**Calculated density, c-axis phonon-limited resistivity at 300 K and electron–phonon coupling constant of crystals of space group P4/mmm that contain nitrogen**

With r2SCAN in the unnamed plane-wave code, the density, c-axis phonon-limited resistivity at 300 K and electron–phonon coupling constant were calculated for 9 crystals of space group P4/mmm that contain nitrogen. The table collects the results.

```
crystal,density (g/cm³),c-axis phonon-limited resistivity at 300 K (μΩ cm),electron–phonon coupling λ
ScTiN2,4.855,15.2,0.55
Ti2CN,5.170,14.2,0.49
ScZrN2,5.829,10.4,0.42
Zr2CN,6.892,13.2,0.50
ScHfN2,9.146,10.0,0.42
HfTiN2,9.896,20.9,1.07
ZrHfN2,10.457,14.9,0.89
Hf3TiN4,11.884,27.6,1.20
ZrHf3N4,12.108,18.7,0.92
```

On the whole, electron–phonon coupling constant follows density: where the density is higher, the electron–phonon coupling constant tends to be larger. Not every pair follows this. ScHfN2 has a higher density than ScTiN2, 9.146 g/cm³ against 4.855 g/cm³, yet its electron–phonon coupling constant is smaller: 0.42 against 0.55.